Maximum atomic spin moment and band gap for a set of crystals of space group Cm

Here we look at 6 crystals of space group Cm. Their maximum atomic spin moment and band gap were calculated in GPAW 26.7.0 with LDA, and the table below shows the results. Before these calculations, all structures were relaxed with a different method, PBEsol.

| crystal | max. spin moment of an atom (μB) | band gap (eV) |
|---|---|---|
| MnCdTe2 | 4.0 | 0.88 |
| MnCdS2 | 3.9 | 0.97 |
| MnZnS2 | 3.8 | 0.76 |
| Mn2CuBiSe4 | 3.8 | 0.27 |
| LiMnTeSe | 3.7 | 0.00 |
| FeCo2NiB2 | 1.7 | 0.00 |

On the whole, the maximum atomic spin moment rises along with the band gap: where the band gap is larger, the maximum atomic spin moment is usually larger too. Not every pair follows the trend. Compare MnCdS2 and MnCdTe2: the band gap is 0.97 eV for MnCdS2 and 0.88 eV for MnCdTe2, while the maximum atomic spin moment is 3.9 μB and 4.0 μB, so here the maximum atomic spin moment is smaller for the crystal whose band gap is larger.